# The volume per atom, maximum zone-centre phonon frequency without LO shift and minimum optical phonon frequency of crystals of space group R-3

What follows is a table of 7 crystals of space group R-3 with their volume per atom, maximum zone-centre phonon frequency without LO shift and minimum optical phonon frequency, each value calculated with PET-OMat-S in UPET.

```
crystal,volume per atom (Å³),"max. phonon at Γ, no LO shift (cm⁻¹)",min. optical phonon at Γ (cm⁻¹)
NiCu5Sn6,19.0,222,72
LaPb2BiO6,17.2,587,50
MnWF6,16.7,582,63
Ba2LaSbO6,16.6,679,48
Ti3CN,11.6,632,205
Li2IrMoO6,10.3,783,66
Mn3RuTe8,21.7,302,73
```

No crystal in the table has a volume per atom above that of Mn3RuTe8, which is 21.7 Å³, or below that of Li2IrMoO6, which is 10.3 Å³. The maximum zone-centre phonon frequency without LO shift and the volume per atom broadly run against each other here, so that a higher maximum zone-centre phonon frequency without LO shift usually comes with a smaller volume per atom. Not every pair fits, though. LaPb2BiO6 has a maximum zone-centre phonon frequency without LO shift of 587 cm⁻¹ and MnWF6 one of 582 cm⁻¹, so LaPb2BiO6 is the one with the higher maximum zone-centre phonon frequency without LO shift, and still its volume per atom of 17.2 Å³ is larger than the 16.7 Å³ of MnWF6.